Table of films that contain antimony with their minimum direct gap, mean nearest-neighbour distance and surface energy

For 14 films that contain antimony, the table gives the minimum direct gap, mean nearest-neighbour distance and surface energy that PBEsol calculations in VASP yield.

| crystal | crystal structure | film | minimum direct gap (eV) | mean nearest-neighbour distance (Å) | surface energy (J/m²) |
|---|---|---|---|---|---|
| Al2Ga4Sb3As3(010) | Cm | 12.5 Å | 0.566 | 2.5053 | 0.60 |
| Al2SbP(11-20) | P3m1 | 10.2 Å | 1.093 | 2.4216 | 0.54 |
| InBSbP(11-20) | P3m1 | 5.8 Å | 0.574 | 2.1428 | 0.59 |
| AlGa4Sb2As3(11-20) | R3m | 4.1 Å | 1.530 | 2.4671 | 0.49 |
| InAlSb2(110) | I-42d | 4.5 Å | 1.344 | 2.6736 | 0.46 |
| In2SbAs(11-20) | R3m | 4.4 Å | 1.482 | 2.6471 | 0.39 |
| Al4GaSb3P2(11-20) | R3m | 4.2 Å | 1.576 | 2.4588 | 0.52 |
| Al2GaInSb4(010) | Cm | 4.4 Å | 1.339 | 2.6417 | 0.47 |
| In2SbP(11-20) | P3m1 | 4.4 Å | 1.559 | 2.5615 | 0.37 |
| LiMgSb(110) | half-Heusler | 6.7 Å | 0.205 | 2.6669 | 0.51 |
| Ga2InSb2P(010) | Imm2 | 4.3 Å | 0.216 | 2.5205 | 0.49 |
| Al3Sb2As(11-20) | P3m1 | 10.6 Å | 0.756 | 2.5514 | 0.62 |
| Na6BiSb(11-20) | P-6m2 | 10.7 Å | 0.284 | 3.0859 | 0.36 |
| Al2Ga3Sb5(100) | Imm2 | 4.3 Å | 1.245 | 2.6105 | 0.50 |

Of all entries, Na6BiSb(11-20) has the largest mean nearest-neighbour distance, at 3.0859 Å, and InBSbP(11-20) the smallest mean nearest-neighbour distance, at 2.1428 Å. The mean nearest-neighbour distance and the surface energy tend to move in opposite directions: a larger mean nearest-neighbour distance usually comes with a lower surface energy. Compare LiMgSb(110) with In2SbP(11-20): the mean nearest-neighbour distance is 2.6669 Å for LiMgSb(110) and 2.5615 Å for In2SbP(11-20), while the surface energy is 0.51 J/m² and 0.37 J/m². So the crystal with the larger mean nearest-neighbour distance here has the higher surface energy. Al3Sb2As(11-20) and Al4GaSb3P2(11-20) also break the tendency: Al3Sb2As(11-20) has the larger mean nearest-neighbour distance, 2.5514 Å against 2.4588 Å, but its surface energy of 0.62 J/m² is higher than the 0.52 J/m² of Al4GaSb3P2(11-20). Compare In2SbP(11-20) and Al3Sb2As(11-20): the mean nearest-neighbour distance is 2.5615 Å and 2.5514 Å, nearly equal, while the surface energy is 0.37 J/m² and 0.62 J/m².